### A table of density, band gap and mean nearest-neighbour distance for crystals that contain tellurium

We calculated the density, band gap and mean nearest-neighbour distance of 11 crystals that contain tellurium with r2SCAN+rVV10, using the unnamed plane-wave code. The table shows the results. The mean atomic mass in the table is not a calculated result but follows directly from the formula.

```
crystal,structure,density (g/cm³),band gap (eV),mean nearest-neighbour distance (Å),mean atomic mass (u)
Ge2Te3,P-31m,5.94,0.00,2.6147,105.6
Sc2SnTe4,R-3m,5.55,0.47,2.9514,102.7
Sn2Te3Se,P3m1,6.36,0.00,2.9514,116.5
InBi2SbTe4S2,Pm,6.64,0.74,2.8508,122.9
AlSiTe,R-3m,3.73,1.14,2.4979,60.9
W3MoTe8,P-6m2,8.98,0.93,2.7221,139.0
Ga3InGeTe7,P3m1,6.37,0.00,2.8079,107.5
Sc4Te2Se3S,Cm,4.65,0.49,2.7145,70.4
Nb2WTe2Se2S2,P3m1,6.84,0.00,2.5948,94.1
InTe,P-6m2,5.63,0.75,2.8125,121.2
Sn3Pb3Te2SeS3,Cm,6.88,0.30,2.8803,117.3
```

The mean atomic mass and the density tend to rise together: a higher mean atomic mass usually goes with a higher density. The tendency does not hold for InTe and Nb2WTe2Se2S2. Although the mean atomic mass of InTe is higher (121.2 u against 94.1 u), its density is lower (5.63 g/cm³ against 6.84 g/cm³). The atoms of InTe take up more room than those of Nb2WTe2Se2S2, at 35.78 Å³ against 22.85 Å³. This is why InTe is the less dense of the two, even though its atoms are heavier. W3MoTe8 has the highest density in the table, 8.98 g/cm³, and AlSiTe has the lowest, 3.73 g/cm³.

The results say nothing about whether each crystal can be made. Some of them have been described only on paper.